We consider 10 germanium-doped crystals. Their distance to the site's neighbours, substitution energy and maximum gap near the Fermi level were computed in VASP at the PBEsol level and are listed below.

\begin{tabular}{lrrrrr}
\hline
crystal & crystal structure & defect & mean distance to neighbours (Å) & substitution energy (eV) & max. gap near the Fermi level (eV) \\
\hline
Na3BiO4 & P2/c & Ge-doped, cell of 32 atoms & 1.94 & -0.70 & 1.9 \\
SiSn & zinc blende & Ge-doped, cell of 32 atoms & 2.44 & -0.09 & 0.3 \\
AlGa3In2N6 & Cm & Ge-doped, cell of 36 atoms & 1.91 & 0.26 & 1.2 \\
ZnSiAsP & Cc & Ge-doped, cell of 32 atoms & 2.38 & 0.31 & 1.0 \\
Al2SbP & R3m & Ge-doped, cell of 28 atoms & 2.43 & 0.39 & 0.2 \\
YSc2InN4 & Pmmm & Ge-doped, cell of 32 atoms & 2.15 & 0.64 & 0.6 \\
Al6Sb5As & Pm & Ge-doped, cell of 24 atoms & 2.47 & 0.75 & 0.7 \\
AlGa2P3 & P3m1 & Ge-doped, cell of 24 atoms & 2.39 & 1.47 & 0.9 \\
Al2In2SbP3 & Pm & Ge-doped, cell of 32 atoms & 2.51 & 1.48 & 0.7 \\
NaPN2 & I-42d & Ge-doped, cell of 32 atoms & 1.83 & 3.50 & 4.6 \\
\hline
\end{tabular}

Of all entries, Ge-doped NaPN2 has the largest maximum gap near the Fermi level (4.6 eV). At the other end stands Ge-doped Al2SbP, with 0.2 eV. On the whole, the distance to the site's neighbours is smaller where the maximum gap near the Fermi level is larger. This is a tendency, not a law. Compare Ge-doped Al2In2SbP3 and Ge-doped Al2SbP. The maximum gap near the Fermi level of Ge-doped Al2In2SbP3 is larger, at 0.7 eV against 0.2 eV. Yet its distance to the site's neighbours is larger: 2.51 Å against 2.43 Å. The mean maximum gap near the Fermi level is 2.1 eV among the 3 crystals that contain nitrogen. It is 0.8 eV among all other entries.

Here the defects carry no charge. Their energies are referenced to the pure elements, with which atoms are exchanged.